We calculated the layer spacing and interlayer binding energy of 12 sheets that contain sulfur with PET-MAD-S 1.6+D3(BJ), using UPET, and collected the results in the table below.

```
crystal                            form  layer spacing (Å)  binding energy of the two layers (J/m²)
ZrSeS             turned 180°, S over S              6.066                                    0.328
MoS2              turned 180°, S over S              6.661                                    0.275
PtS2     turned 180°, S over a deeper S              5.248                                    0.471
BiSbS3               parallel, S over S             10.104                                    0.169
Bi2S3               parallel, S over Bi              9.388                                    0.321
HfSeS               parallel, S over Hf              6.114                                    0.325
GaInS2     turned 180°, S over a hollow              7.897                                    0.292
In2SeS    turned 180°, Se over a hollow              8.191                                    0.286
ZrS2             turned 180°, S over Zr              5.863                                    0.324
Bi2Te2S         turned 180°, Te over Te             11.086                                    0.185
WS2                  parallel, S over W              6.144                                    0.479
HfS2             turned 180°, S over Hf              5.926                                    0.312
```

The layer spacing is largest for Bi2Te2S (11.086 Å) and smallest for PtS2 (5.248 Å). Crystals with a higher interlayer binding energy tend to have a smaller layer spacing. WS2 and ZrS2 are an exception. WS2 has a higher interlayer binding energy than ZrS2 (0.479 J/m² and 0.324 J/m²), but a larger layer spacing (6.144 Å and 5.863 Å). Another exception is Bi2S3 compared with MoS2. Its interlayer binding energy is higher, 0.321 J/m² against 0.275 J/m². Its layer spacing, at 9.388 Å, is nonetheless larger than that of MoS2, at 6.661 Å. The mean layer spacing is 10.193 Å among the 3 crystals that contain bismuth and 6.457 Å among the others. Bi2S3 and ZrS2 are almost level in interlayer binding energy, at 0.321 J/m² and 0.324 J/m². In layer spacing they are well apart, at 9.388 Å and 5.863 Å.